**Computed densities of states near the Fermi level of crystals of two elements**

I computed densities of states near the Fermi level for 7 crystals of two elements with PBE, using Elk. The results are in the table. I relaxed all crystal structures with PBEsol before these calculations. Unlike the other columns, the mean atomic mass needs no calculation. The formula gives it.

| crystal | DOS within 0.2 eV of the Fermi level (states/eV per atom) | mean atomic mass (u) |
|---|---|---|
| TaN (WC type) | 0.0 | 97 |
| Li3Al2 (R-3m) | 0.2 | 15 |
| ScAl3 (Cu3Au type) | 0.3 | 31 |
| AlCu (R-3m) | 0.3 | 45 |
| SrPt2 (cubic Laves) | 0.7 | 159 |
| HfPt (CsCl type) | 0.8 | 187 |
| TaSn (P6_3mc) | 1.0 | 150 |

The density of states near the Fermi level is highest for TaSn, with 1.0 states/eV per atom, and lowest for TaN, with 0.0 states/eV per atom. Crystals with a higher mean atomic mass mostly have a higher density of states near the Fermi level too. One exception: TaN has a higher mean atomic mass than ScAl3, 97 u against 31 u, but its density of states near the Fermi level is lower, 0.0 states/eV per atom against 0.3 states/eV per atom. I split the table: 3 crystals contain aluminium, with a mean density of states near the Fermi level of 0.3 states/eV per atom. The rest have a mean of 0.6 states/eV per atom.